We calculated the change in volume per atom and distance to the site's neighbours of 7 zinc-doped crystals that contain tellurium with PBE in the unnamed code. The results are collected in the table.

\begin{tabular}{lrrrr}
\hline
crystal & crystal structure & defect & change in volume (\%) & mean distance to neighbours (Å) \\
\hline
TlBiTe2 & R-3m & Zn-doped, cell of 28 atoms & -2.916 & 3.26 \\
NaSc2AgTe2Se2 & P4/mmm & Zn-doped, cell of 32 atoms & -0.428 & 2.80 \\
GaCuTe2 & I-42d & Zn-doped, +1.6\% biaxial strain in the (001) plane, cell of 32 atoms & 1.282 & 2.69 \\
B2Te5 & I4/m & Zn-doped, cell of 28 atoms & 0.560 & 2.63 \\
Mg3TeS2 & P3m1 & Zn-doped, cell of 24 atoms & -1.141 & 2.56 \\
CdHg4TeSe4 & Imm2 & Zn-doped, cell of 30 atoms & -1.731 & 2.52 \\
Hg3TeS2 & P3m1 & Zn-doped, cell of 24 atoms & -2.110 & 2.51 \\
\hline
\end{tabular}

In this set, Zn-doped Hg3TeS2 has the smallest distance to the site's neighbours, 2.51 Å, and Zn-doped TlBiTe2 the largest, 3.26 Å. No clear link between the change in volume per atom and the distance to the site's neighbours is apparent in these data.